Calculated band gap and mean nearest-neighbour distance for films that contain gallium

VASP was used with r2SCAN for all entries. The table holds band gap and mean nearest-neighbour distance. It covers 12 films that contain gallium.

| crystal | crystal structure | film | band gap (eV) | mean nearest-neighbour distance (Å) |
|---|---|---|---|---|
| GaB2N3(100) | Imm2 | 6.8 Å | 2.437 | 1.583 |
| Ga4CdAs4S(11-20) | R3m | 4.0 Å | 2.078 | 2.369 |
| Al3GaIn2As3P3(010) | Cm | 18.2 Å | 1.451 | 2.406 |
| AlGa2As3(010) | Imm2 | 18.1 Å | 1.189 | 2.441 |
| GaTlTe2(100) | I4/mcm | 4.2 Å | 1.095 | 2.854 |
| Al2GaInSb2P2(010) | Cm | 10.4 Å | 1.025 | 2.459 |
| Ga3In2SbAs4(100) | I-4m2 | 4.2 Å | 0.856 | 2.475 |
| Al2GaInSb4(010) | Cm | 11.0 Å | 0.830 | 2.675 |
| Ga2InSb3(010) | Imm2 | 13.5 Å | 0.734 | 2.676 |
| AlGa2SbAs2(100) | I-4m2 | 6.2 Å | 0.224 | 2.488 |
| Li3Ga2(0001) | R-3m | 9.2 Å | 0.000 | 2.571 |
| Li2GaAu(110) | F-43m | 6.5 Å | 0.000 | 2.574 |

The band gap and the mean nearest-neighbour distance tend to move in opposite directions. A larger band gap usually comes with a smaller mean nearest-neighbour distance. Not every pair fits. GaTlTe2(100) has the larger band gap, 1.095 eV compared with 0.224 eV for AlGa2SbAs2(100). Its mean nearest-neighbour distance, 2.854 Å, is larger than the 2.488 Å of AlGa2SbAs2(100). Among these crystals, GaTlTe2(100) has the largest mean nearest-neighbour distance. GaB2N3(100) has the smallest one.